The outward shift of the neighbours and maximum shift of a host atom given below were computed for 12 point defects in crystals that contain strontium at the MACE-MPA-0 level, with MACE used for all runs.

```
crystal     crystal structure                                             defect  mean outward shift of neighbours (Å)  max. shift of a host atom (Å)
SrTi2PbO6                Pmm2                       Ti vacancy, cell of 29 atoms                                  0.31                            1.1
Sr2TiSnO6                I4/m          O vacancy (6-fold site), cell of 29 atoms                                 -0.06                            0.3
SrAuSi3                  I4mm                Si-on-Au antisite, cell of 25 atoms                                 -0.03                            0.0
SrHfSb2                  R-3m                       Sb vacancy, cell of 27 atoms                                  0.14                            0.2
Sr2VGaO6                Fm-3m                        V vacancy, cell of 39 atoms                                  0.13                            0.2
SrFe2P4O14                P-1   Fe-on-P antisite (site 2 of 2), cell of 42 atoms                                  0.18                            0.5
SrZrNb2O8                  C2          O vacancy (site 3 of 4), cell of 23 atoms                                  0.29                            0.4
SrCaCu10               P6/mmm  Ca-on-Cu antisite (site 1 of 3), cell of 36 atoms                                  0.15                            0.2
BaSrTi2O6                P4mm          O vacancy (site 3 of 4), cell of 29 atoms                                  0.16                            0.2
SrNi2Ge              P6_3/mmc                       Sr vacancy, cell of 31 atoms                                 -0.01                            0.1
Sr2ZrTiO6                I4/m                Ti-on-Zr antisite, cell of 40 atoms                                 -0.10                            0.1
BaSrH4                 P4/mmm                Sr-on-Ba antisite, cell of 24 atoms                                 -0.09                            0.1
```

Where a crystal has a larger outward shift of the neighbours than another, its maximum shift of a host atom is in most cases larger as well. An exception is found for the Sb vacancy in SrHfSb2 and the O vacancy in Sr2TiSnO6: the Sb vacancy in SrHfSb2 has the larger outward shift of the neighbours of the two (0.14 Å against -0.06 Å), yet its maximum shift of a host atom is smaller (0.2 Å against 0.3 Å). This is also observed for the Si-on-Au antisite in SrAuSi3 and the Ti-on-Zr antisite in Sr2ZrTiO6. Here, the Si-on-Au antisite in SrAuSi3 is found to have the larger outward shift of the neighbours of the two (-0.03 Å, against -0.10 Å for the Ti-on-Zr antisite in Sr2ZrTiO6), but a maximum shift of a host atom of 0.0 Å, which is smaller than the 0.1 Å of the Ti-on-Zr antisite in Sr2ZrTiO6. The largest outward shift of the neighbours in the table is found for the Ti vacancy in SrTi2PbO6 (0.31 Å), and the smallest outward shift of the neighbours for the Ti-on-Zr antisite in Sr2ZrTiO6 (-0.10 Å).